### Change in volume per atom and distance to the site's neighbours across fluorine-doped crystals

This table holds change in volume per atom and distance to the site's neighbours for 9 fluorine-doped crystals. The values come from PBE calculations in GPAW 26.7.0.

| crystal | crystal structure | defect | change in volume (%) | mean distance to neighbours (Å) |
|---|---|---|---|---|
| SiO2 | C2 | F-doped, cell of 24 atoms | 3.876 | 1.841 |
| Cu2O | Pn-3m | F-doped, cell of 24 atoms | 3.027 | 2.045 |
| SiGeO4 | Cmmm | F-doped, cell of 24 atoms | 4.375 | 2.080 |
| GeO2 | P4_2/mnm | F-doped, cell of 24 atoms | 3.628 | 2.104 |
| NbH2 | fluorite | F-doped, cell of 24 atoms | 4.748 | 2.211 |
| TaNb3C2 | P3m1 | F-doped, cell of 24 atoms | 0.524 | 2.321 |
| BaTiO3 | P4mm | F-doped, −2.4% biaxial strain in the (001) plane, cell of 30 atoms | -5.026 | 2.343 |
| CdO | rock salt | F-doped, cell of 32 atoms | 1.298 | 2.477 |
| CuBiTeO | P4/nmm | F-doped, cell of 32 atoms | 0.510 | 2.526 |

F-doped CuBiTeO has the largest distance to the site's neighbours in the table (2.526 Å), and F-doped SiO2 has the smallest (1.841 Å). Crystals with a larger change in volume per atom mostly have a smaller distance to the site's neighbours. F-doped NbH2 runs against this: its change in volume per atom is larger than that of F-doped Cu2O (4.748 % against 3.027 %), but its distance to the site's neighbours is larger (2.211 Å against 2.045 Å).